## Crystals that contain boron: volume per atom and density

The data set covers 16 crystals that contain boron. For each of them the table gives the volume per atom and density, calculated with PBEsol in GPAW 26.7.0.

| crystal | volume per atom (Å³) | density (g/cm³) |
|---|---|---|
| CeIr3B2 (P6/mmm) | 13.358 | 15.30 |
| HfTiB2 (P4/mmm) | 12.676 | 8.12 |
| AlIn4BBi4P2 (C222) | 29.160 | 6.62 |
| InBAs2 (P-4m2) | 20.006 | 5.72 |
| AlBSbP (R3m) | 19.310 | 4.10 |
| LaPbB12 (P4/mmm) | 10.311 | 5.47 |
| FeCoB (Ima2) | 8.629 | 8.06 |
| Hf2BO (R-3m) | 12.714 | 12.53 |
| SrSiB12 (P4/mmm) | 10.177 | 2.86 |
| Ga2BSb2As (P3m1) | 22.990 | 5.64 |
| V2InB2 (Cmmm) | 11.274 | 7.02 |
| MnCoB4 (Pmm2) | 7.631 | 5.70 |
| NbVB4 (Immm) | 8.466 | 6.12 |
| InBSbAs (Pmm2) | 22.386 | 5.98 |
| Nb4BCO2 (P-3m1) | 11.416 | 7.75 |
| TiB (P4/mmm) | 10.345 | 4.71 |

Of all the crystals here, CeIr3B2 has the highest density (15.30 g/cm³) and SrSiB12 the lowest density (2.86 g/cm³). Across this table, the density shows no clear dependence on the volume per atom. I compute density as the mean atomic mass over the volume per atom. For a mass in u and a volume in Å³, the factor 1.6605 converts the result to g/cm³.